## Crystals that contain zirconium and their shear modulus and volume per atom

The table holds 14 crystals that contain zirconium. It lists their shear modulus and volume per atom. UPET 0.3.1 was used to compute these with PET-OMAD-S.

```
crystal,structure,shear modulus (GPa),volume per atom (Å³)
ZrHfCN,Pm,152.4,12.05
ZrN,WC type,112.1,12.05
Zr4Pt7Ge6,Im-3m,41.9,16.52
ZrHfNi4Si4,Cmmm,65.2,13.34
ZrSe2,P2_1/c,34.4,22.43
Sr2ZrHfN4,C2/m,117.6,14.07
ZrAlC2,P4/mmm,105.1,11.50
ZrTiSi,Cmcm,67.8,17.37
ZrNbN2,Pmm2,156.7,11.32
ZrWC,P3m1,76.3,14.05
ZrGaNi2,Heusler,25.6,13.73
ZrNb3Mo2N6,P3m1,185.5,10.58
Zr4CuAg,C2/m,34.6,19.68
Zr3TeSe3S2,R3,20.4,25.03
```

Of all crystals here, ZrNb3Mo2N6 has the highest shear modulus. Its value is 185.5 GPa. The lowest shear modulus is that of Zr3TeSe3S2, at 20.4 GPa. Crystals with a higher shear modulus mostly have a smaller volume per atom. This is a tendency, not a strict rule.

ZrTiSi and ZrGaNi2 go against this tendency. ZrTiSi has the higher shear modulus, 67.8 GPa against 25.6 GPa. Yet its volume per atom is larger, 17.37 Å³ against 13.73 Å³. Consider the 5 crystals that contain nitrogen. On average their shear modulus is 144.9 GPa. The other crystals average 52.4 GPa.